Data for point defects in crystals that contain silicon: maximum gap near the Fermi level and maximum atomic spin moment

This table holds calculated maximum gap near the Fermi level and maximum atomic spin moment for 10 point defects in crystals that contain silicon. I ran the calculations in SIESTA at the revPBE level. All calculations start from structures that I relaxed earlier with PBEsol.

| crystal | crystal structure | defect | max. gap near the Fermi level (eV) | max. spin moment of an atom (μB) |
|---|---|---|---|---|
| SiO2 | P4_12_12 | Si vacancy, cell of 23 atoms | 4.293 | 0.92 |
| ZrHfSiGeO8 | I-4 | Hf vacancy, cell of 47 atoms | 4.004 | 0.49 |
| Si2N2O | Cmc2_1 | F-doped, cell of 30 atoms | 3.932 | 0.23 |
| Ca3SiO5 | R3m | Ca vacancy (site 1 of 3), cell of 26 atoms | 3.827 | 0.51 |
| Hf2SiGeO8 | I-4 | Nb-doped, cell of 24 atoms | 2.902 | 0.80 |
| Si3N4 | P6_3/m | C-doped, cell of 28 atoms | 2.484 | 0.54 |
| Si2SnO6 | C2 | N-doped, cell of 36 atoms | 2.438 | 0.65 |
| Si2GeN4 | Pm | C-doped, cell of 28 atoms | 1.949 | 0.70 |
| Si5GeN8 | I-4 | N vacancy (next to 1 Ge and 2 Si), cell of 27 atoms | 1.205 | 0.30 |
| SiGe2Sn3N8 | Pm | In-doped, cell of 28 atoms | 1.043 | 0.24 |

The maximum atomic spin moment ranges from 0.23 μB for F-doped Si2N2O to 0.92 μB for the Si vacancy in SiO2. I see no clear relation between the maximum atomic spin moment and the maximum gap near the Fermi level in this table. I split the table into the 5 crystals that contain nitrogen and the others. The mean maximum atomic spin moment is 0.40 μB for the first group and 0.67 μB for the second.